## Mean nearest-neighbour distance and minimum direct gap of films that contain zirconium

Here, 9 films that contain zirconium are listed with their mean nearest-neighbour distance and minimum direct gap. Each value was computed with PBE in CP2K 2026.2.

| crystal | crystal structure | film | mean nearest-neighbour distance (Å) | minimum direct gap (eV) |
|---|---|---|---|---|
| ZrSiO4(001) | I4_1/a | 8.0 Å | 1.7457 | 4.1 |
| ZrGeO4(001) | I4_1/a | 7.9 Å | 1.8565 | 3.6 |
| ZrHfTi2O8(100) | Imm2 | 10.1 Å | 1.9206 | 1.7 |
| ZrTiO4(001) | P2/c | 10.2 Å | 1.9332 | 2.3 |
| ZrO2(001) | rutile | 6.5 Å | 1.9629 | 4.0 |
| ZrHfO4(001) | P2_1/c | 10.7 Å | 2.0132 | 3.6 |
| Zr3S2O4(100) | – | 7 Å, S at the surface | 2.1488 | 1.4 |
| ZrHfSe2O2(010) | – | 7 Å, Se at the surface | 2.2353 | 0.3 |
| ZrSe2(100) | Pca2_1 | 6.7 Å | 2.5659 | 0.9 |

The table spans values of the minimum direct gap from 0.3 eV to 4.1 eV. The top value is found for ZrSiO4(001). The bottom value is found for ZrHfSe2O2(010). Most crystals with a larger minimum direct gap show a smaller mean nearest-neighbour distance. This does not have to hold for every pair. The trend does not hold for ZrHfO4(001) and ZrHfTi2O8(100). ZrHfO4(001) has a minimum direct gap of 3.6 eV, while ZrHfTi2O8(100) has 1.7 eV. However, ZrHfO4(001) has a mean nearest-neighbour distance of 2.0132 Å, which is larger than the 1.9206 Å of ZrHfTi2O8(100).